**Calculated values of mean nearest-neighbour distance, layer spacing, electron affinity and ionisation energy for sheets that contain tungsten**

Listed below are the mean nearest-neighbour distance, layer spacing, electron affinity and ionisation energy of 10 sheets that contain tungsten, each computed at the rVV10 level with the unnamed code.

```
crystal       form  mean nearest-neighbour distance (Å)  layer spacing (Å)  electron affinity (eV)  ionisation energy (eV)
WMoTe3S   2 layers                                 2.60             7.1562                    4.28                   5.245
WMoO6     2 layers                                 1.79             7.1532                    7.55                   8.849
WMoTe4    4 layers                                 2.77             7.1237                    4.00                   4.841
WTe2      3 layers                                 2.77             7.1165                    3.84                   4.772
WMoTe2S2  2 layers                                 2.54             6.9313                    4.20                   5.052
WSe2      4 layers                                 2.57             6.5963                    3.96                   4.999
WMoSe4    2 layers                                 2.57             6.5890                    4.06                   5.191
ZnWO4     3 layers                                 1.87             6.3598                    4.55                   7.672
HfW2O8    2 layers                                 1.81             5.9030                    5.34                   9.034
Ag2WSe4   2 layers                                 2.48             5.2299                    4.26                   5.271
```

With 9.034 eV, HfW2O8 showed the highest ionisation energy of all entries. At the other end, the ionisation energy of WTe2 was 4.772 eV. A tendency was seen for the electron affinity to be larger in crystals with a higher ionisation energy. For WSe2 and WMoTe4, the relation was reversed: WSe2 had the higher ionisation energy (4.999 eV, compared with 4.841 eV), yet its electron affinity (3.96 eV) was smaller than that of WMoTe4 (4.00 eV). For the 3 crystals that contain oxygen, the ionisation energy averaged 8.518 eV. The other crystals averaged 5.053 eV.